The table lists the calculated minimum direct gap and effective electron mass of 8 crystals of two elements, obtained at the r2SCAN+D3(BJ) level with GPAW.

```
crystal    structure  minimum direct gap (eV)  electron mass (mₑ)
CaF2        fluorite                    8.328                0.56
SrF2        fluorite                    7.781                0.53
BaF2        fluorite                    7.495                0.50
Si3N4         P6_3/m                    5.248                0.50
As2S3         P2_1/c                    2.351                1.05
SnO           Pmn2_1                    2.345                0.35
PbTe     zinc blende                    1.334                0.47
Bi2Se3          R-3m                    0.589                0.15
```

The minimum direct gap and the effective electron mass tended to go up together in this table. One exception was SrF2 compared with As2S3. Its minimum direct gap was larger, at 7.781 eV versus 2.351 eV, but its effective electron mass, at 0.53 mₑ, was smaller than the 1.05 mₑ of As2S3. No crystal in the table exceeded the effective electron mass of As2S3, which came to 1.05 mₑ, and none fell below the 0.15 mₑ of Bi2Se3.